Calculated density, mean nearest-neighbour distance and formation energy of crystals that contain arsenic

Calculated density, mean nearest-neighbour distance and formation energy are given for 10 crystals that contain arsenic, using PBE+D3(BJ) as implemented in GPAW 26.7.0. No conclusion on whether these crystals can be made follows from the calculations, and some have never been made.

| crystal | structure | density (g/cm³) | mean nearest-neighbour distance (Å) | formation energy (eV/atom) |
|---|---|---|---|---|
| Bi4AsTe3SeBr | Cm | 7.73 | 2.9544 | −0.247 |
| Sb4AsTe4Br | Cm | 6.35 | 2.9151 | −0.133 |
| WAsBr | P3m1 | 9.65 | 2.5954 | 0.056 |
| GePbAs2 | Cm | 7.06 | 2.5987 | 0.124 |
| Al2SbAs | Pmn2_1 | 4.04 | 2.5051 | −0.230 |
| AsHS3 | R-3 | 3.52 | 1.9876 | 0.161 |
| AlB2As3 | P-6m2 | 4.31 | 2.0957 | 0.295 |
| CaZnAsI | P3m1 | 4.07 | 2.6925 | −0.745 |
| TaMoAs2I2 | Cm | 8.38 | 2.6291 | −0.180 |
| CaCdAsCl | P-6m2 | 3.88 | 2.6848 | −1.089 |

Among all entries, Bi4AsTe3SeBr has the largest mean nearest-neighbour distance at 2.9544 Å, while AsHS3 has the smallest at 1.9876 Å. Where the mean nearest-neighbour distance is larger, the formation energy is usually lower. An exception is Bi4AsTe3SeBr, whose mean nearest-neighbour distance of 2.9544 Å exceeds that of CaCdAsCl (2.6848 Å), yet whose formation energy (−0.247 eV/atom) is higher than that of CaCdAsCl (−1.089 eV/atom).